This table holds formation energy, density and mean nearest-neighbour distance of 14 crystals of space group I4_1/amd. None of it is measured. I calculated everything with PET-OMat-S in UPET 0.3.1. I took the mean atomic mass from the formula, not from the calculations.

| crystal | mean atomic mass (u) | formation energy (eV/atom) | density (g/cm³) | mean nearest-neighbour distance (Å) |
|---|---|---|---|---|
| NaBiTe2 | 122 | -0.492 | 6.06 | 3.1473 |
| NiAg | 83 | 0.265 | 9.78 | 2.7040 |
| V2N | 39 | -0.891 | 5.87 | 1.9435 |
| Co3Ni2Pt | 82 | -0.034 | 11.56 | 2.4997 |
| TiB | 29 | -0.807 | 4.59 | 2.0966 |
| TaMo | 138 | -0.091 | 13.60 | 2.8000 |
| Mo2P | 74 | 0.156 | 7.86 | 2.3910 |
| SrGa2 | 76 | -0.461 | 4.85 | 2.8576 |
| AgBiSe2 | 119 | -0.208 | 7.75 | 2.9202 |
| Cr2P | 45 | 0.220 | 5.94 | 2.3239 |
| TiNbN2 | 42 | -1.347 | 6.77 | 2.1302 |
| FeCo | 57 | 0.044 | 8.39 | 2.4673 |
| YAlN2 | 36 | -1.269 | 4.98 | 2.0476 |
| W2P | 133 | 0.429 | 13.84 | 2.4047 |

Crystals with a higher formation energy mostly have a higher density too. SrGa2 and TiNbN2 go against this. SrGa2 has the higher formation energy (-0.461 eV/atom against -1.347 eV/atom), yet its density is lower: 4.85 g/cm³ against 6.77 g/cm³. Cr2P 0.220 eV/atom, Mo2P 0.156 eV/atom, W2P 0.429 eV/atom: one element moves down the periodic table, and the formation energy goes up and down. The 3 crystals that contain nitrogen have a mean formation energy of -1.169 eV/atom. The others average -0.089 eV/atom.